### Table of effective hole masses for crystals that contain gallium

This table gives effective hole masses for 9 crystals that contain gallium. Calculations done in GPAW at the PBEsol+SOC level. Relaxation was done separately, with r2SCAN. The mean atomic mass column comes from the formula, not from the calculations.

```
crystal,hole mass (mₑ),mean atomic mass (u)
ScGaN2 (P3m1),2.646,35.67
GaAlN2 (P3m1),0.692,31.18
GaBAs2 (P-4m2),0.148,57.59
GaInN2 (P3m1),0.140,53.14
Ga2AsP (R3m),0.134,61.34
GaBSbAs (R3m),0.130,69.30
Ga2BSbAs2 (P3m1),0.109,70.31
Ga4As3P (Amm2),0.106,66.83
AlGaInAs3 (Imm2),0.068,72.72
```

Effective hole mass runs from 0.068 mₑ for AlGaInAs3 up to 2.646 mₑ for ScGaN2. Trend: larger effective hole mass, lower mean atomic mass. It holds for most rows, not all. One case that does not fit: ScGaN2 against GaAlN2. The effective hole mass of ScGaN2 is larger (2.646 mₑ against 0.692 mₑ). Its mean atomic mass is higher (35.67 u against 31.18 u). Of these crystals, 3 contain nitrogen. Their effective hole masses average 1.159 mₑ, against 0.116 mₑ for the others.

The calculations say nothing about whether each crystal can be made. Some of them exist only on paper.